### Table of Young's modulus, density and transverse speed of sound for crystals of space group I4/mmm

This data set holds 14 crystals of space group I4/mmm with their Young's modulus, density and transverse speed of sound, all calculated with PET-OMat-S using UPET 0.3.1.

| crystal | Young's modulus (GPa) | density (g/cm³) | transverse speed of sound (km/s) |
|---|---|---|---|
| Rb5Cd2As3 | 26 | 4.183 | 1.575 |
| Pd3Ru2Si10 | 34 | 5.617 | 1.439 |
| Pd5Pt3 | 129 | 15.115 | 1.753 |
| Ti2TaW5 | 136 | 15.218 | 1.787 |
| Ti3Ga | 139 | 5.393 | 3.159 |
| V3Cu2 | 155 | 7.210 | 2.824 |
| Fe12CoNiPt2 | 161 | 9.902 | 2.465 |
| FeCo2Ni2 | 176 | 8.784 | 2.736 |
| AlCuPt2 | 193 | 14.164 | 2.259 |
| Fe2NiPt5 | 233 | 16.600 | 2.366 |
| Al8CoNiPt2Ru4 | 245 | 8.716 | 3.321 |
| Al7CuRu8 | 250 | 8.176 | 3.441 |
| Hf2Nb2CrN5 | 268 | 10.061 | 3.182 |
| PtRu4 | 369 | 14.019 | 3.220 |

Of all entries, Al7CuRu8 had the highest transverse speed of sound, at 3.441 km/s, and Pd3Ru2Si10 the lowest, at 1.439 km/s. In most pairs of crystals, the one with the higher transverse speed of sound also had the higher Young's modulus. Not every pair followed it. Ti3Ga had a higher transverse speed of sound than AlCuPt2 (3.159 km/s against 2.259 km/s), but a Young's modulus of 139 GPa, which was lower than the 193 GPa of AlCuPt2.